The following table reports calculated maximum gap near the Fermi level and maximum atomic spin moment for 19 point defects in crystals that contain oxygen. The calculations were made with r2SCAN, and GPAW was used throughout. All structures used here were first relaxed with PBEsol.

| crystal | crystal structure | defect | max. gap near the Fermi level (eV) | max. spin moment of an atom (μB) |
|---|---|---|---|---|
| V2NiTe2O10 | P-1 | O vacancy (next to 1 Te and 2 V), cell of 29 atoms | 1.191 | 1.65 |
| Ga2O3 | R-3c | 25% Cd | 2.450 | 0.13 |
| Sr2NiTeO6 | I4/m | Lu-doped, cell of 30 atoms | 1.267 | 1.57 |
| NbPO5 | P4/nmm | Hf-doped, cell of 28 atoms | 3.390 | 0.27 |
| NiWO4 | P2/c | Fe-doped, cell of 24 atoms | 1.277 | 3.69 |
| NiO | R-3m | Rh-doped, cell of 28 atoms | 1.123 | 1.59 |
| Sr2NiMoO6 | I4/m | Sr vacancy, cell of 39 atoms | 1.194 | 1.40 |
| CaH12Br2O6 | P321 | Br interstitial, cell of 43 atoms | 3.345 | 0.37 |
| K3TaNb2O9 | Amm2 | Nb vacancy, cell of 29 atoms | 2.086 | 0.68 |
| AlGaIn2O6 | P-6m2 | 25% Mg | 2.128 | 0.23 |
| WMoO6 | P4/n | 8.33% N | 0.202 | 0.23 |
| MgV2O6 | C2/m | P-doped, cell of 54 atoms | 1.271 | 0.83 |
| ZrO2 | rutile | 25% F, +1% biaxial strain in the (001) plane | 4.116 | 0.45 |
| FeOF | Pmn2_1 | O vacancy, cell of 23 atoms | 0.473 | 3.93 |
| AlGaO3 | R3m | Ga vacancy (6-fold site), cell of 39 atoms | 2.346 | 0.32 |
| W3MoO12 | P4 | 8.33% N | 0.317 | 0.27 |
| SiO2 | C2 | 12.5% Sb | 3.227 | 0.23 |
| AlH6ClO4 | C2/c | Cu interstitial, cell of 49 atoms | 1.095 | 0.19 |
| BaTiO3 | R3m | 16.7% N | 0.765 | 0.32 |

Comparison of the maximum gap near the Fermi level with the maximum atomic spin moment reveals no consistent tendency in either direction. Taking separately the 5 crystals that contain nickel, one obtains a mean maximum atomic spin moment of 1.98 μB. The remaining crystals give 0.60 μB.